### Computed substitution energy and density of states near the Fermi level for a set of scandium-doped crystals that contain titanium

This table summarises the substitution energy and density of states near the Fermi level of 7 scandium-doped crystals that contain titanium. Each value comes from a PBE calculation run in CP2K.

```
crystal    crystal structure                                                              defect  substitution energy (eV)  DOS within 0.4 eV of the Fermi level (states/eV per atom)
TiNbGe4                 Amm2                                          Sc-doped, cell of 30 atoms                    −0.695                                                      0.479
ZrHfTiN3                P3m1                                          Sc-doped, cell of 24 atoms                    −0.676                                                      0.342
TiTa2WSi4               Pmm2                                          Sc-doped, cell of 32 atoms                    −0.093                                                      0.485
TiNiSi2               P4/mmm                                          Sc-doped, cell of 32 atoms                     0.179                                                      0.531
TiAl6W                P4/mmm                                          Sc-doped, cell of 32 atoms                     0.265                                                      0.350
Ti                       fcc                                          Sc-doped, cell of 27 atoms                     0.347                                                      1.669
TiCoNiSi3                R3m  Sc-doped, −1% biaxial strain in the (0001) plane, cell of 24 atoms                     0.545                                                      0.443
```

The density of states near the Fermi level does not appear to follow the substitution energy in any consistent way here. Sc-doped Ti tops the table for density of states near the Fermi level with 1.669 states/eV per atom, while Sc-doped ZrHfTiN3 comes last with 0.342 states/eV per atom. The energies below are for neutral defects, taking the pure elements as the source and sink of the exchanged atoms.